**Worked example: maximum zone-centre phonon frequency without LO shift and volume per atom of crystals that contain sodium**

Using Quantum ESPRESSO 7.5 with PBEsol, maximum zone-centre phonon frequency without LO shift and volume per atom were computed for 16 crystals that contain sodium, and these values make up the table below.

\begin{tabular}{lrrr}
\hline
crystal & structure & max. phonon at Γ, no LO shift (cm⁻¹) & volume per atom (Å³) \\
\hline
NaBr & Cmcm & 163 & 27.5 \\
NaCuSe & P4/nmm & 190 & 18.4 \\
Cs2NaYBr6 & Fm-3m & 202 & 35.3 \\
Na2Cd3Te4 & P-43m & 227 & 33.6 \\
Na4SeS & P4/mmm & 236 & 24.5 \\
Na3AgS2 & Ibam & 320 & 22.9 \\
Na4Mg2SeS3 & Fmm2 & 327 & 25.4 \\
NaAs3 & R-3m & 340 & 33.1 \\
Na2ScAgF6 & Fm-3m & 557 & 16.2 \\
Ba2NaBrO6 & Fm-3m & 652 & 13.7 \\
NaTaN2 & R-3m & 666 & 11.8 \\
NaLaZr2O6 & Imm2 & 782 & 13.4 \\
Na2TaNbO6 & P4/mmm & 883 & 12.2 \\
Na4H3F & P4/mmm & 891 & 13.4 \\
NaSiNO & R3m & 1314 & 16.2 \\
NaHO & P2\_1/m & 3758 & 10.5 \\
\hline
\end{tabular}

Maximum zone-centre phonon frequency without LO shift and volume per atom tend to move in opposite directions here, a higher maximum zone-centre phonon frequency without LO shift mostly coming with a smaller volume per atom. NaAs3 runs against this trend. Its maximum zone-centre phonon frequency without LO shift is higher than that of NaCuSe (340 cm⁻¹ against 190 cm⁻¹), yet its volume per atom is larger (33.1 Å³ against 18.4 Å³). At the top of the range stands NaHO, with a maximum zone-centre phonon frequency without LO shift of 3758 cm⁻¹. At the bottom stands NaBr, with 163 cm⁻¹. Among the crystals, 5 contain oxygen. Their mean maximum zone-centre phonon frequency without LO shift is 1478 cm⁻¹, while that of the others is 374 cm⁻¹.